Computed defect formation energy, maximum shift of a host atom and outward shift of the neighbours for platinum vacancies

All values in the table were calculated with PET-MAD-S 1.6 using UPET 0.3.1. They cover the defect formation energy, maximum shift of a host atom and outward shift of the neighbours of 7 platinum vacancies.

<table>
<tr><th>crystal</th><th>crystal structure</th><th>defect</th><th>defect formation energy (eV)</th><th>max. shift of a host atom (Å)</th><th>mean outward shift of neighbours (Å)</th></tr>
<tr><td>Pt2Ge</td><td>P-62m</td><td>Pt vacancy (11-fold site), cell of 26 atoms</td><td>0.059</td><td>0.474</td><td>0.03</td></tr>
<tr><td>ZnAgPt2</td><td>Pmmm</td><td>Pt vacancy, +1% biaxial strain in the (100) plane, cell of 31 atoms</td><td>0.926</td><td>0.229</td><td>-0.04</td></tr>
<tr><td>PtRu</td><td>WC type</td><td>Pt vacancy, cell of 35 atoms</td><td>0.963</td><td>0.090</td><td>-0.07</td></tr>
<tr><td>Pd2Pt</td><td>P-3m1</td><td>Pt vacancy, cell of 23 atoms</td><td>1.053</td><td>0.094</td><td>-0.04</td></tr>
<tr><td>PdPt5Si5Ge</td><td>P4mm</td><td>Pt vacancy (site 5 of 5), cell of 47 atoms</td><td>1.737</td><td>0.224</td><td>-0.03</td></tr>
<tr><td>Al3CuPt</td><td>P3m1</td><td>Pt vacancy, cell of 29 atoms</td><td>3.623</td><td>0.171</td><td>-0.06</td></tr>
<tr><td>AlPtMo6</td><td>Pm-3</td><td>Pt vacancy, cell of 31 atoms</td><td>4.409</td><td>0.038</td><td>-0.04</td></tr>
</table>

Across the table, the maximum shift of a host atom largely falls as the defect formation energy rises. Compare the Pt vacancy in PdPt5Si5Ge and the Pt vacancy in PtRu: defect formation energy 1.737 eV and 0.963 eV, maximum shift of a host atom 0.224 Å and 0.090 Å. Despite the higher defect formation energy, the Pt vacancy in PdPt5Si5Ge has the larger maximum shift of a host atom. Of all entries, the maximum shift of a host atom is largest for the Pt vacancy in Pt2Ge, at 0.474 Å, and smallest for the Pt vacancy in AlPtMo6, at 0.038 Å.